The table holds calculated density, lattice parameter a and density of states near the Fermi level of 9 crystals with the rutile structure. Method: PBEsol. Program: VASP.

| crystal | density (g/cm³) | a (Å) | DOS within 0.2 eV of the Fermi level (states/eV per atom) |
|---|---|---|---|
| OsS2 | 8.2 | 5.2867 | 0.27 |
| PdO2 | 7.2 | 4.4970 | 0.76 |
| Zr2N | 6.9 | 5.3708 | 0.51 |
| MoSe2 | 6.8 | 6.1499 | 0.65 |
| TeO2 | 6.1 | 5.0471 | 0.05 |
| GeTe2 | 6.1 | 6.5776 | 0.82 |
| GeSe2 | 5.5 | 6.0814 | 0.48 |
| RuS2 | 5.4 | 5.2802 | 0.36 |
| NaO2 | 2.4 | 4.0852 | 1.58 |

GeTe2 has the largest lattice parameter a in the table, 6.5776 Å. The smallest lattice parameter a belongs to NaO2, with 4.0852 Å. In this table, the lattice parameter a does not follow the density in any clear way.